Calculated values of elastic constant C13, density and elastic constant C33 for crystals of space group P4/mmm

We calculated the elastic constant C13, density and elastic constant C33 of 13 crystals of space group P4/mmm with r2SCAN, running the unnamed code, and the values are set out in the table below.

| crystal | C13 (GPa) | density (g/cm³) | C33 (GPa) |
|---|---|---|---|
| BaHfZn2 | 42 | 7.89 | 100.8 |
| CrMoC2 | 111 | 7.30 | 719.1 |
| Ti2TaAl5 | 69 | 5.37 | 229.4 |
| GaAlN2 | 186 | 5.86 | 409.8 |
| Cu2AgIr | 173 | 13.16 | 271.6 |
| HfTiCO | 87 | 9.63 | 549.2 |
| Sr2HfNbO6 | 90 | 6.64 | 357.0 |
| YAlN2 | 108 | 4.94 | 363.9 |
| CaMgHf2P4 | 39 | 5.86 | 253.9 |
| Sc3AlN4 | 127 | 4.22 | 416.8 |
| HfZn2Ge | 75 | 9.87 | 161.8 |
| Ru2SiGe | 145 | 9.67 | 463.2 |
| TiAlIr2 | 175 | 13.36 | 376.0 |

The density and the elastic constant C13 did not show any clear connection here. For the 3 crystals that contain nitrogen, the mean density was 5.01 g/cm³. For the rest of the table it was 8.88 g/cm³. Of all the crystals listed, TiAlIr2 had the highest density and Sc3AlN4 the lowest.